Here are the calculated density of states near the Fermi level, change in volume per atom and distance to the site's neighbours for 10 point defects in crystals that contain tellurium, obtained with PBEsol in GPAW 26.7.0.

```
crystal     crystal structure                      defect  DOS within 0.4 eV of the Fermi level (states/eV per atom)  change in volume (%)  mean distance to neighbours (Å)
PdPtTe2Se2               P3m1                       25% S                                                        0.4                 -1.79                             2.51
AlAgTe2                  R-3m  Bi-doped, cell of 28 atoms                                                        0.4                  0.43                             2.93
Fe2TeO6              P4_2/mnm                     8.33% P                                                        0.5                 12.73                             2.18
AlCuTe2                  R-3m  Zn-doped, cell of 28 atoms                                                        0.4                  1.04                             2.82
ZnCuTeS                   R3m                      25% Sb                                                        0.4                  5.48                             2.63
FeTe2                    Pnnm                    12.5% Co                                                        0.5                  0.48                             2.54
GaIn2Te2Se               P3m1                    12.5% Pb                                                        0.4                  1.42                             3.12
TlCu2Te2               I4/mmm                      25% Ni                                                        0.4                 -2.43                             2.63
Ti3Te2Se2                  Pm                      25% Br                                                        0.6                  0.19                             2.67
ReTe2                    Pa-3                    12.5% Bi                                                        0.9                  1.10                             2.91
```

Fe2TeO6 with 8.33% P has the largest change in volume per atom in the table (12.73 %). The smallest change in volume per atom belongs to TlCu2Te2 with 25% Ni (-2.43 %). In this table the change in volume per atom and the density of states near the Fermi level show no clear relation.